This table contains calculated effective hole mass, Young's modulus, bulk modulus and mean nearest-neighbour distance for 6 crystals of space group P4/nmm that contain oxygen. Method: PBE+D3(BJ). Program: VASP.

```
crystal,hole mass (mₑ),Young's modulus (GPa),bulk modulus (GPa),mean nearest-neighbour distance (Å)
LiHO,1.8,35.08,27.86,1.295
LaBiTe2O,0.7,54.62,55.55,2.730
BiIO,0.6,55.01,35.68,2.692
YIO,0.6,61.92,36.36,2.612
BiBrO,1.0,63.32,39.91,2.620
LuBiS2O,0.2,80.07,73.01,2.452
```

The table shows a tendency for the Young's modulus to be higher in crystals whose bulk modulus is higher. Against the trend, LaBiTe2O, although its bulk modulus (55.55 GPa) is higher than that of YIO (36.36 GPa), has a Young's modulus of 54.62 GPa, which is lower than the 61.92 GPa of YIO. Across the table, the Young's modulus ranges from 35.08 GPa for LiHO to 80.07 GPa for LuBiS2O.